With MACE-MPA-0 in MACE, the surface energy and mean nearest-neighbour distance were calculated for 8 films with (11-20) faces that contain oxygen. The results are listed in the table.

```
crystal,crystal structure,film,surface energy (J/m²),mean nearest-neighbour distance (Å)
NaLaSeO(11-20),R3m,8.0 Å,0.458,2.39
EuGdO2(11-20),R3m,5.7 Å,0.645,2.22
TeO3(11-20),R-3c,10.1 Å,0.868,1.92
ScInO3(11-20),R3m,3.4 Å,0.912,2.05
HfCdO3(11-20),R3c,5.5 Å,1.034,2.05
Y2ScAlO6(11-20),P-6m2,5.3 Å,1.071,1.98
MgTiO3(11-20),R-3,7.6 Å,1.192,1.90
WO3(11-20),P6/mmm,12.4 Å,1.327,1.92
```

A tendency is seen between surface energy and mean nearest-neighbour distance. Where the surface energy is higher, the mean nearest-neighbour distance is mostly smaller. One exception is HfCdO3(11-20) compared with TeO3(11-20): HfCdO3(11-20) has the higher surface energy of the two (1.034 J/m² against 0.868 J/m²), yet its mean nearest-neighbour distance is larger (2.05 Å against 1.92 Å). Of all entries, the mean nearest-neighbour distance of NaLaSeO(11-20) is largest (2.39 Å). That of MgTiO3(11-20) is smallest (1.90 Å).